### Calculated density of states near the Fermi level and lattice parameter c for crystals of the NiAs type

For 20 crystals of the NiAs type, the density of states near the Fermi level and lattice parameter c were calculated with revTPSS, using VASP. The results are collected in the table that follows.

```
crystal  DOS within 0.2 eV of the Fermi level (states/eV per atom)  c (Å)
AlAs                                                          0.19  5.980
CoS                                                           0.74  5.135
PtBi                                                          0.45  5.484
PdSb                                                          0.45  5.576
AuSn                                                          0.32  5.539
PaN                                                           0.94  6.072
BAs                                                           0.31  5.456
InP                                                           0.34  6.556
MoSb                                                          0.63  5.231
AgSn                                                          0.36  5.508
SiGe                                                          0.37  5.817
SiC                                                           0.11  4.734
FeS                                                           0.88  5.057
NiAs                                                          0.53  4.955
MnSb                                                          0.56  5.521
NbN                                                           0.20  5.609
CrSb                                                          0.53  5.793
PtSi                                                          0.35  5.284
CrS                                                           0.67  5.771
ZrTe                                                          0.29  7.939
```

Of all the entries, PaN shows the highest density of states near the Fermi level and SiC the lowest: 0.94 states/eV per atom against 0.11 states/eV per atom. The lattice parameter c does not appear to follow the density of states near the Fermi level in any recognisable way here. A mean density of states near the Fermi level of 0.76 states/eV per atom is found for the 3 entries that contain sulfur, compared with 0.41 states/eV per atom for the rest.